**Crystals of space group R-3c: volume per atom, band gap, density and lattice parameter c**

The table lists the volume per atom, band gap, density and lattice parameter c of 11 crystals of space group R-3c, all calculated with LDA in CP2K 2026.2.

```
crystal,volume per atom (Å³),band gap (eV),density (g/cm³),c (Å)
CdSeO3,13.9,0.0,5.7,15.5196
InBO3,10.3,2.9,5.6,15.3072
Fe2S3,12.9,0.0,5.4,13.6783
CdCO3,11.1,2.8,5.1,15.8450
ZrCdS3,21.4,0.8,4.6,17.1290
ScBSe3,21.2,0.7,4.6,19.0562
ScBO3,9.7,4.3,3.6,15.0254
Al2S3,16.7,2.4,3.0,16.1623
Ca3N2,17.4,0.9,2.8,16.3477
CaCO3,11.8,5.0,2.8,16.5324
ScBS3,18.2,1.1,2.8,18.2061
```

On the whole, the lattice parameter c is larger where the volume per atom is larger. A departure from this is found for CdSeO3 and CaCO3. Although the volume per atom of CdSeO3 is larger (13.9 Å³ versus 11.8 Å³), its lattice parameter c is smaller (15.5196 Å versus 16.5324 Å). A further exception is Fe2S3: its volume per atom of 12.9 Å³ is larger than the 10.3 Å³ of InBO3, yet its lattice parameter c of 13.6783 Å is smaller than the 15.3072 Å of InBO3. Averaged over the 3 crystals that contain scandium, the lattice parameter c is 17.4292 Å, against 15.8152 Å for the others. The largest lattice parameter c belongs to ScBSe3 (19.0562 Å) and the smallest to Fe2S3 (13.6783 Å). Volumes calculated with LDA tend to be a little smaller than measured ones, so the densities come out slightly high.